**Mean nearest-neighbour distance and formation energy of crystals that contain sulfur**

For 14 crystals that contain sulfur, we calculated the mean nearest-neighbour distance and formation energy with r2SCAN+D3(BJ), using the unnamed code. The results are collected in the table below. The mean atomic mass is given for reference and follows from the formula, not from the calculations.

```
crystal            mean atomic mass (u)  mean nearest-neighbour distance (Å)  formation energy (eV/atom)
BaTiS3 (P4mm)                        56                                2.533                       -2.00
Hf2TeS3 (P-3m1)                      97                                2.599                       -1.65
Hf4Te5S3 (Cm)                       121                                2.675                       -1.30
TaS2 (R3m)                           82                                2.465                       -1.28
Hf2Sn2SeS7 (P3m1)                    75                                2.568                       -1.22
TaWS4 (R3m)                          82                                2.434                       -1.12
Ti4Te5S3 (Cm)                        77                                2.550                       -1.10
Hf4Te7S (P3m1)                      137                                2.766                       -1.09
Ti2Sn2SeS7 (P3m1)                    53                                2.508                       -1.03
WS2 (R3m)                            83                                2.404                       -1.00
Ga8Se5S3 (P3m1)                      66                                2.405                       -0.73
H3C4S2NO (P-1)                       13                                1.294                       -0.20
H2C6S2I2O (P-1)                      31                                1.426                        0.02
CS2 (R-3c)                           25                                1.551                        0.20
```

The mean nearest-neighbour distance and the formation energy broadly move in opposite directions: a larger mean nearest-neighbour distance usually goes with a lower formation energy. Hf4Te7S runs against this trend. Its mean nearest-neighbour distance is larger than that of BaTiS3 (2.766 Å against 2.533 Å), yet its formation energy is higher (-1.09 eV/atom against -2.00 eV/atom). The mean nearest-neighbour distance hardly distinguishes BaTiS3 from Ti4Te5S3, with 2.533 Å and 2.550 Å. Their formation energies, however, are -2.00 eV/atom and -1.10 eV/atom. Of all entries, Hf4Te7S shows the largest mean nearest-neighbour distance and H3C4S2NO the smallest, at 2.766 Å and 1.294 Å respectively.